For 7 crystals of space group P3m1 that contain antimony, the lattice parameter a and density were calculated with PBEsol using CP2K 2026.2, and the results are collected below. The listed mean atomic mass derives from composition alone, not from the calculations.

| crystal | a (Å) | density (g/cm³) | mean atomic mass (u) |
|---|---|---|---|
| AuSbS2 | 4.4692 | 6.225 | 95.7 |
| AlIn2Sb3 | 4.5707 | 5.096 | 103.7 |
| AlGa2Sb3 | 4.3754 | 4.984 | 88.6 |
| AuSbTe2 | 4.9227 | 6.863 | 143.5 |
| AuSbSe2 | 4.6556 | 6.832 | 119.2 |
| AuSbO2 | 3.9008 | 8.736 | 87.7 |
| ZnInNiSb | 4.2081 | 7.807 | 90.2 |

In most cases, the larger the lattice parameter a, the higher the mean atomic mass. Exceptions exist. One is AlGa2Sb3, whose lattice parameter a of 4.3754 Å is larger than the 4.2081 Å of ZnInNiSb, while its mean atomic mass of 88.6 u is lower than the 90.2 u of ZnInNiSb. Of all entries, AuSbTe2 has the largest lattice parameter a, at 4.9227 Å, and AuSbO2 the smallest lattice parameter a, at 3.9008 Å. The lattice parameter a increases steadily down the group: AuSbO2 3.9008 Å, AuSbS2 4.4692 Å, AuSbSe2 4.6556 Å, AuSbTe2 4.9227 Å.